# Formation energy, density and mean nearest-neighbour distance, computed for crystals of space group I4_1/amd that contain oxygen

Below you'll find the formation energy, density and mean nearest-neighbour distance of 6 crystals of space group I4_1/amd that contain oxygen. Everything was calculated in SevenNet 0.13.0 at the SevenNet-l3i5 level.

```
crystal	formation energy (eV/atom)	density (g/cm³)	mean nearest-neighbour distance (Å)
IrO2	-0.514	9.856	2.0051
TaO2	-2.568	9.577	2.0294
TiO2	-3.049	3.768	1.9497
ZrO2	-3.334	4.587	2.0965
HfO2	-3.558	8.229	2.0665
ThO2	-3.697	7.298	2.3153
```

ThO2 has the largest mean nearest-neighbour distance here, 2.3153 Å. At the other end is TiO2, with 1.9497 Å. Crystals with a larger mean nearest-neighbour distance mostly have a lower formation energy.

IrO2 and TiO2 don't follow the trend. The mean nearest-neighbour distance of IrO2 is 2.0051 Å, that of TiO2 1.9497 Å, yet IrO2 has the higher formation energy: −0.514 eV/atom against −3.049 eV/atom. The series TiO2 1.9497 Å, ZrO2 2.0965 Å, HfO2 2.0665 Å changes just one element down the group, yet mean nearest-neighbour distance has no consistent direction.